Worked example with crystals of three elements: density, minimum optical phonon frequency and maximum zone-centre phonon frequency without LO shift

Below you will find 10 crystals of three elements. Their density, minimum optical phonon frequency and maximum zone-centre phonon frequency without LO shift were calculated with PBEsol, and GPAW was the program used. The column with the mean atomic mass is worked out from the formula and is not an output of the calculations.

| crystal | structure | density (g/cm³) | min. optical phonon at Γ (cm⁻¹) | max. phonon at Γ, no LO shift (cm⁻¹) | mean atomic mass (u) |
|---|---|---|---|---|---|
| KAl2Ga | F-43m | 3.175 | 106.8 | 232 | 40.70 |
| MgGeN2 | R3m | 4.312 | 148.9 | 836 | 31.24 |
| K2PtF4 | P4/mmm | 4.581 | 78.1 | 535 | 49.90 |
| Ga2AsP | R3m | 4.634 | 65.6 | 357 | 61.34 |
| Sn3TeSe2 | P-3m1 | 6.422 | 35.9 | 152 | 106.95 |
| Li2InPb | Heusler | 6.927 | 70.6 | 279 | 83.97 |
| LaCeO3 | P3m1 | 7.025 | 103.7 | 409 | 65.41 |
| NbRuGe | P-6m2 | 9.790 | 115.2 | 275 | 88.87 |
| Al2PtMo | P4/mmm | 9.879 | 110.0 | 364 | 86.25 |
| AlCu2Pt | P-3m1 | 10.862 | 74.3 | 330 | 87.29 |

Looking down the column, AlCu2Pt has the highest density in the table (10.862 g/cm³), while KAl2Ga has the lowest (3.175 g/cm³). One trend stands out: when the density is higher, the mean atomic mass is in most cases higher too. Looking closely, Al2PtMo and Sn3TeSe2 do not fit the pattern. The density is 9.879 g/cm³ for Al2PtMo and 6.422 g/cm³ for Sn3TeSe2, while the mean atomic mass is 86.25 u for Al2PtMo and 106.95 u for Sn3TeSe2, so the mean atomic mass of Al2PtMo is lower. Compare the volumes per atom: 27.65 Å³ for Sn3TeSe2 and 14.50 Å³ for Al2PtMo. This explains why Sn3TeSe2 is the less dense crystal even though its atoms are heavier, because density is mean atomic mass divided by volume per atom.